**Elastic constant C44 and bulk modulus computed for crystals of space group P-3m1**

The elastic constant C44 and bulk modulus given here for 6 crystals of space group P-3m1 are results of PBE calculations carried out with GPAW. Mean atomic masses are taken from the chemical formula and are not results of the calculations.

```
crystal,C44 (GPa),bulk modulus (GPa),mean atomic mass (u)
Rb2SnF6,6,21,44.85
Cs2SnF6,7,19,55.39
CdPb2Te3,17,40,151.60
K2SnF6,4,25,34.54
Mg3Bi2,11,37,98.17
Pb3SeS2,42,51,127.45
```

An elastic constant C44 of 42 GPa is calculated for Pb3SeS2, the highest value in the table. The lowest, 4 GPa, belongs to K2SnF6. A tendency is seen for the mean atomic mass to be higher in crystals whose elastic constant C44 is higher. Pb3SeS2 does not follow this tendency. Compared with CdPb2Te3, it has the higher elastic constant C44 (42 GPa against 17 GPa), but the lower mean atomic mass (127.45 u against 151.60 u). Averaged over the 3 crystals that contain tin, the elastic constant C44 is 6 GPa. Over the other crystals it is 23 GPa.